The table below collects the maximum zone-centre phonon frequency without LO shift, volume per atom, Young's modulus and minimum optical phonon frequency of 10 crystals that contain mercury, all of which were calculated with PET-OMat-S+D3(BJ) in UPET.

| crystal | max. phonon at Γ, no LO shift (cm⁻¹) | volume per atom (Å³) | Young's modulus (GPa) | min. optical phonon at Γ (cm⁻¹) |
|---|---|---|---|---|
| ZnHg4Se3S2 (Imm2) | 293 | 26.497 | 41.47 | 13 |
| ZnCdHgTe3 (P3m1) | 184 | 32.627 | 38.00 | 16 |
| Hg6TeS5 (P31m) | 272 | 27.360 | 32.64 | 16 |
| Cd5HgTe3Se3 (Cm) | 180 | 31.779 | 31.73 | 20 |
| Hg5Te3Se2 (C2) | 164 | 32.807 | 35.73 | 20 |
| ZnHg2S3 (I-4m2) | 286 | 23.578 | 51.80 | 21 |
| HgCdTe2 (P3m1) | 144 | 34.946 | 34.09 | 21 |
| Zn3HgTe4 (P3m1) | 193 | 29.860 | 47.52 | 22 |
| Cd5HgSeS5 (Cm) | 290 | 25.905 | 41.94 | 25 |
| CsHgSb (P6_3/mmc) | 125 | 40.244 | 31.91 | 26 |

In most cases, a crystal whose volume per atom is larger than that of another has the lower maximum zone-centre phonon frequency without LO shift of the two, though some pairs depart from this pattern. ZnHg4Se3S2 runs against this tendency: its volume per atom of 26.497 Å³ is larger than that of ZnHg2S3 (23.578 Å³), yet its maximum zone-centre phonon frequency without LO shift, 293 cm⁻¹, is higher than the 286 cm⁻¹ found for ZnHg2S3.

Within this set, CsHgSb has the largest volume per atom, at 40.244 Å³, whereas ZnHg2S3 has the smallest volume per atom, at 23.578 Å³. The 4 crystals that contain sulfur have a mean volume per atom of 25.835 Å³, while the remaining ones have a mean of 33.711 Å³.